This table covers 8 crystals that contain tungsten. Their volume per atom and density were calculated in VASP at the PBE level. The mean atomic mass column is taken from the formulas rather than computed.

```
crystal,structure,volume per atom (Å³),mean atomic mass (u),density (g/cm³)
Na4WGe3,Pm-3m,24.92,62,4.11
Sc3W,Cu3Au type,20.87,80,6.34
Y2W,Pnnm,28.03,121,7.14
MgW,R-3m,17.29,104,9.99
Zr3W3Pb,Pm-3m,24.16,147,10.14
Al2W3,P-4m2,17.02,121,11.81
WI,R-3m,20.03,155,12.88
HgW,rock salt,20.86,192,15.30
```

Broadly, a higher density goes with a higher mean atomic mass in this set. MgW runs against this trend: its density is higher than that of Y2W (9.99 g/cm³ against 7.14 g/cm³), yet its mean atomic mass, at 104 u, is lower than the 121 u of Y2W. Y2W is the less dense of the two even though its atoms are heavier. The reason is that they take up more room, 28.03 Å³ per atom against 17.29 Å³ for MgW. In this set, the density is highest for HgW (15.30 g/cm³) and lowest for Na4WGe3 (4.11 g/cm³).